### Results for crystals of three elements: minimum optical phonon frequency, maximum zone-centre phonon frequency without LO shift and shear modulus

The table lists the minimum optical phonon frequency, maximum zone-centre phonon frequency without LO shift and shear modulus of 10 crystals of three elements, which we calculate with SevenNet-0 in SevenNet. We add the mean atomic mass from the formula. It is not a result of the calculations.

```
crystal	structure	mean atomic mass (u)	min. optical phonon at Γ (cm⁻¹)	max. phonon at Γ, no LO shift (cm⁻¹)	shear modulus (GPa)
MnCo2Pt5	Cmmm	143.53	37.5	185	49.3
NiAg2Pt	P3m1	117.38	39.9	233	35.2
HfNbFe4	F-43m	82.46	99.2	295	51.2
Al2CuIr	P4/mmm	77.43	17.8	255	20.6
PtIrO4	Cmmm	75.22	108.3	707	50.9
Y4As3F3	P2/m	63.74	-27.4	421	21.7
Si5GeSn2	Cmm2	56.31	81.1	416	26.6
Nb2CO	P-6m2	53.46	94.8	516	72.6
Al4As3P	Cm	45.46	90.5	384	36.6
Sc4InN5	Immm	36.47	119.0	591	97.3
```

We see minimum optical phonon frequency and shear modulus move together in most rows: a crystal with a higher minimum optical phonon frequency usually has a higher shear modulus. PtIrO4 and Nb2CO go against this tendency. The minimum optical phonon frequency of PtIrO4 is higher (108.3 cm⁻¹ against 94.8 cm⁻¹), yet its shear modulus is lower (50.9 GPa against 72.6 GPa). Likewise, Si5GeSn2 shows the higher minimum optical phonon frequency (81.1 cm⁻¹, compared with 37.5 cm⁻¹ for MnCo2Pt5), while its shear modulus is lower: 26.6 GPa against 49.3 GPa for MnCo2Pt5. The shear modulus is highest for Sc4InN5, at 97.3 GPa, and lowest for Al2CuIr, at 20.6 GPa. The table reports each imaginary frequency with a minus sign, so any negative entry signals that the structure is unstable in this form.